For 16 crystals that contain carbon, I ran MACE-MPA-0 calculations in MACE 0.3.16 and collected the density and minimum optical phonon frequency in the table below.

```
crystal            density (g/cm³)  min. optical phonon at Γ (cm⁻¹)
InC (P6_3/mmc)               6.271                           -42.60
HfGeSnC (P3m1)               8.029                           -45.32
Al2CS (R3m)                  2.605                           146.46
Mg2Ag2CO (R3m)               5.665                          -117.18
YFeBC (P4mm)                 5.692                            45.74
Ti2MoCN2 (P-3m1)             6.421                          -179.89
TiC3O8 (C2/m)                2.989                          -714.86
TaVC2 (P2/m)                10.409                           102.43
WGeC2 (R3m)                  9.363                           110.22
LiAgCO3 (Pm)                 3.766                            25.23
TiNb2GeC4 (P3m1)             5.599                            71.80
TaNb2VC4 (R3m)               8.940                            99.05
HfTa3Al2C2 (P3m1)           11.126                            56.03
Zr4CN (Cmmm)                 6.516                            45.09
TiTa2SiC2 (P-3m1)           10.060                            40.39
GeSn2C (Pmn2_1)              6.064                            59.70
```

In this table the minimum optical phonon frequency and the density show no clear relation. The extremes of the density are HfTa3Al2C2 at 11.126 g/cm³ and Al2CS at 2.605 g/cm³. Split the table into the 4 crystals that contain tantalum and the others: the mean density is 10.134 g/cm³ for the first group and 5.748 g/cm³ for the second.

Negative entries in this table are imaginary frequencies written with a minus sign. Their presence shows that the structure is not stable as given.